### Crystals of space group Pmm2: shear modulus, minimum optical phonon frequency and mean nearest-neighbour distance

11 crystals of space group Pmm2 with their shear modulus, minimum optical phonon frequency and mean nearest-neighbour distance, calculated with PET-OMAD-S in UPET.

| crystal | shear modulus (GPa) | min. optical phonon at Γ (cm⁻¹) | mean nearest-neighbour distance (Å) |
|---|---|---|---|
| Sc5Nb | 32 | 79.0 | 2.8991 |
| Cd8Te6SeS | 14 | 19.6 | 2.6985 |
| AlCu6Ge | 50 | 105.1 | 2.5541 |
| NbWSiGe | 60 | 84.2 | 2.5469 |
| AlGa3Sb2P2 | 34 | 51.7 | 2.4579 |
| Ga8SbAs6P | 38 | 63.9 | 2.4367 |
| Al2InAuP4 | 15 | 47.1 | 2.3843 |
| Si11Ge | 50 | 84.8 | 2.3542 |
| GeSn6C5 | 65 | 64.7 | 2.2189 |
| VWN2 | 183 | 200.3 | 2.1050 |
| Ge5C7 | 95 | 69.9 | 1.8456 |

Where mean nearest-neighbour distance is larger, shear modulus is mostly lower. AlCu6Ge and Al2InAuP4 go against this. AlCu6Ge has the larger mean nearest-neighbour distance (2.5541 Å against 2.3843 Å) but a higher shear modulus (50 GPa against 15 GPa). Mean nearest-neighbour distance is largest for Sc5Nb (2.8991 Å) and smallest for Ge5C7 (1.8456 Å). Some of these crystals exist only on paper, and calculations of this kind cannot tell whether they can be made.